Calculated work function, surface energy, mean nearest-neighbour distance and band gap for films that contain sodium

This table collects calculated values for 7 films that contain sodium. The properties shown are work function, surface energy, mean nearest-neighbour distance and band gap, and every value comes from PBE calculations in VASP.

```
crystal         crystal structure   film  work function (eV)  surface energy (J/m²)  mean nearest-neighbour distance (Å)  band gap (eV)
CsNaAu2(110)               P4/mmm  8.3 Å               2.920                   0.15                                3.165            0.0
Na2AgSn(10-10)           P6_3/mmc  4.2 Å               2.878                   0.42                                2.930            0.0
BaNa9(11-20)                P-6m2  5.8 Å               2.657                   0.22                                3.695            0.0
NaCuAs(11-20)            P6_3/mmc  6.1 Å               4.239                   0.77                                2.538            0.0
NaHg(001)                    Cmcm  5.4 Å               2.786                   0.24                                3.154            0.0
NaCoO2(11-20)                R-3m  5.9 Å               3.395                   1.49                                1.981            0.0
NaIn(001)                   Fd-3m  9.3 Å               2.979                   0.42                                3.230            0.0
```

Comparing any two crystals in the table, the one with the larger mean nearest-neighbour distance will usually have the lower surface energy. This is a general pattern rather than a rule without exceptions. One exception is given by NaIn(001) and NaHg(001), with values of mean nearest-neighbour distance of 3.230 Å and 3.154 Å and values of surface energy of 0.42 J/m² and 0.24 J/m². Here the crystal with the larger mean nearest-neighbour distance, NaIn(001), has the higher surface energy. The crystal with the largest mean nearest-neighbour distance is BaNa9(11-20) (3.695 Å), and the one with the smallest mean nearest-neighbour distance is NaCoO2(11-20) (1.981 Å).